# A table of mean nearest-neighbour distance and longitudinal speed of sound for crystals that contain scandium

We calculated the mean nearest-neighbour distance and longitudinal speed of sound of 12 crystals that contain scandium using MACE-MPA-0 as implemented in MACE. The table below collects the values. The mean atomic mass in the table was not a result of the calculations. It followed directly from the chemical formula.

| crystal | structure | mean nearest-neighbour distance (Å) | longitudinal speed of sound (km/s) | mean atomic mass (u) |
|---|---|---|---|---|
| ScZnAu6 | C2/m | 2.88 | 3.039 | 161.5 |
| Sc3ZrHf2FeTe2 | Amm2 | 2.82 | 4.109 | 99.3 |
| Sc5PtSb3 | P6_3/mcm | 2.87 | 4.353 | 87.2 |
| ScCrGa2 | P4/mmm | 2.74 | 4.667 | 59.1 |
| Lu2ScTaO7 | Ama2 | 2.05 | 5.645 | 62.5 |
| ScInN2 | Pmn2_1 | 2.13 | 5.955 | 46.9 |
| ScAl2BiO6 | R3 | 1.97 | 6.511 | 40.4 |
| Ba2ScNbO6 | Fm-3m | 2.22 | 6.663 | 50.9 |
| Sc4ZnCdO8 | F-43m | 2.10 | 7.005 | 34.7 |
| Sc3Ga4InO12 | C2/m | 1.99 | 7.195 | 36.0 |
| ScAl2InN4 | I-4 | 1.97 | 7.452 | 33.7 |
| YSc3InN5 | Imm2 | 2.28 | 7.970 | 40.9 |

Broadly, the crystals with the higher mean atomic masses were those with the lower longitudinal speeds of sound. The tendency did not hold for YSc3InN5 and Sc4ZnCdO8. Although YSc3InN5 had the higher mean atomic mass, 40.9 u against 34.7 u, its longitudinal speed of sound was higher (7.970 km/s against 7.005 km/s). The longitudinal speed of sound ranged from 3.039 km/s for ScZnAu6 to 7.970 km/s for YSc3InN5.